## Computed outward shift of the neighbours, maximum shift of a host atom and defect formation energy across indium vacancies in crystals that contain sulfur

The table below lists the outward shift of the neighbours, maximum shift of a host atom and defect formation energy of 9 indium vacancies in crystals that contain sulfur, all calculated with PET-OMat-S+D3(BJ) in UPET 0.3.1.

<table>
<tr><th>crystal</th><th>crystal structure</th><th>defect</th><th>mean outward shift of neighbours (Å)</th><th>max. shift of a host atom (Å)</th><th>defect formation energy (eV)</th></tr>
<tr><td>GaIn3Se3S</td><td>P3m1</td><td>In vacancy (site 1 of 3), cell of 31 atoms</td><td>−0.8</td><td>1.34</td><td>2.33</td></tr>
<tr><td>GaInSeS</td><td>P3m1</td><td>In vacancy (next to 1 Ga and 3 S), cell of 31 atoms</td><td>−0.1</td><td>0.65</td><td>3.17</td></tr>
<tr><td>GaInAg2S4</td><td>I-4</td><td>In vacancy, cell of 31 atoms</td><td>−0.2</td><td>0.24</td><td>4.09</td></tr>
<tr><td>In2SeS</td><td>P-3m1</td><td>In vacancy (next to 1 In and 3 Se), cell of 31 atoms</td><td>0.0</td><td>1.18</td><td>2.68</td></tr>
<tr><td>InS</td><td>R3m</td><td>In vacancy (site 2 of 2), cell of 27 atoms</td><td>−0.5</td><td>1.29</td><td>1.19</td></tr>
<tr><td>Ga3InS4</td><td>P3m1</td><td>In vacancy, cell of 31 atoms</td><td>0.1</td><td>1.32</td><td>3.22</td></tr>
<tr><td>In4Te2SeS</td><td>P3m1</td><td>In vacancy (site 1 of 4), cell of 31 atoms</td><td>0.2</td><td>1.27</td><td>2.53</td></tr>
<tr><td>ZnIn2S4</td><td>P6_3mc</td><td>In vacancy (4-fold site), cell of 41 atoms</td><td>−0.4</td><td>0.46</td><td>3.89</td></tr>
<tr><td>In4Se3S</td><td>P3m1</td><td>In vacancy (site 4 of 4), cell of 31 atoms</td><td>0.0</td><td>1.21</td><td>2.63</td></tr>
</table>

For this set of crystals, the defect formation energy neither rises nor falls in any recognisable way with the outward shift of the neighbours. As for the outward shift of the neighbours, the two ends of the range are marked by the In vacancy in In4Te2SeS with 0.2 Å and by the In vacancy in GaIn3Se3S with −0.8 Å. The defects are taken to be neutral, with energies given for atoms exchanged with the pure elements.